Crystals that contain nickel, with calculated densities of states near the Fermi level

Listed below are 11 crystals that contain nickel together with their densities of states near the Fermi level. The values come from LDA calculations performed in SIESTA. The crystal structures used here had previously been relaxed with PBEsol. Of the quantities listed, the mean atomic mass is the one determined by the formula and not by the calculations.

```
crystal     structure  mean atomic mass (u)  DOS within 0.2 eV of the Fermi level (states/eV per atom)
In2NiCu2Au       P3m1                 102.1                                                       0.29
Al5Ni2           C2/m                  36.0                                                       0.36
Mg2ZnNiSn2        R3m                  68.4                                                       0.38
TiAl6Ni          C2/m                  33.6                                                       0.42
Al3InNi2         Fmm2                  52.2                                                       0.44
Ni4BC            I422                  42.9                                                       0.55
Ni2Si        P6_3/mmc                  48.5                                                       0.55
Ni3C           P6_322                  47.0                                                       0.64
Zr2ZnAl2Ni       C2/m                  60.1                                                       0.74
MnFeNi2          Pmmm                  57.0                                                       1.32
NiRu7           Im-3m                  95.8                                                       2.13
```

Comparing the density of states near the Fermi level with the mean atomic mass across the table reveals no consistent pattern. Of all entries, NiRu7 shows the highest density of states near the Fermi level (2.13 states/eV per atom). At the other end stands In2NiCu2Au, with 0.29 states/eV per atom.